The table lists band gaps for 10 crystals that contain bismuth, calculated with WC in Elk 10.4.9. The crystal structures used here had been relaxed beforehand with r2SCAN. The mean atomic mass in the table comes from the formula of each crystal rather than from the calculations.

| crystal | structure | band gap (eV) | mean atomic mass (u) |
|---|---|---|---|
| BiF3 | Fm-3m | 4.073 | 66.5 |
| Cs3Bi | Fm-3m | 0.246 | 151.9 |
| GaInBiAs | Pmm2 | 0.000 | 117.1 |
| BiOF | P4/nmm | 3.148 | 81.3 |
| AgBiTe2 | R-3m | 0.000 | 143.0 |
| BiSb | P4/mmm | 0.000 | 165.4 |
| In2BiAs | P-4m2 | 0.000 | 128.4 |
| ZrTiCo2Bi2 | P-4m2 | 0.920 | 112.5 |
| BiTeF | P6_3mc | 1.202 | 118.5 |
| BaCaPd4Bi4 | I4/mmm | 0.000 | 143.9 |

On the whole, band gap and mean atomic mass move in opposite directions here: where the band gap is larger, the mean atomic mass is mostly lower. The tendency does not hold for Cs3Bi and GaInBiAs. Although the band gap of Cs3Bi is larger (0.246 eV compared with 0.000 eV), its mean atomic mass of 151.9 u is higher than the 117.1 u of GaInBiAs. The 3 crystals that contain fluorine have a mean band gap of 2.808 eV, compared with 0.167 eV for the others.

Measured band gaps are usually larger than those calculated with WC.